Results for crystals that contain copper: maximum atomic spin moment and density

The table below lists the maximum atomic spin moment and density of 8 crystals that contain copper, calculated with vdW-DF-C09 in SIESTA 5.4.2.

```
crystal             max. spin moment of an atom (μB)  density (g/cm³)
Na2CuF4 (P2_1/c)                                0.67             3.61
Na4CuPdF8 (P-1)                                 0.66             3.88
CoCu3 (P4/mmm)                                  1.33             9.23
CoCu (Cmmm)                                     1.52             9.24
Zn5CuO6 (P3m1)                                  0.00             5.72
Mn3CuAu2Sn2 (Amm2)                              3.15            11.11
Co2NiCu (Pmm2)                                  1.58             9.34
MnAlCu2 (Heusler)                               3.25             6.97
```

Zn5CuO6 shows the smallest maximum atomic spin moment (0.00 μB), and MnAlCu2 the largest (3.25 μB). The maximum atomic spin moment and the density broadly rise together. Crystals with a larger maximum atomic spin moment mostly also have a higher density. One departure from the trend: Na2CuF4 has a larger maximum atomic spin moment than Zn5CuO6 (0.67 μB versus 0.00 μB), while its density is lower (3.61 g/cm³ versus 5.72 g/cm³).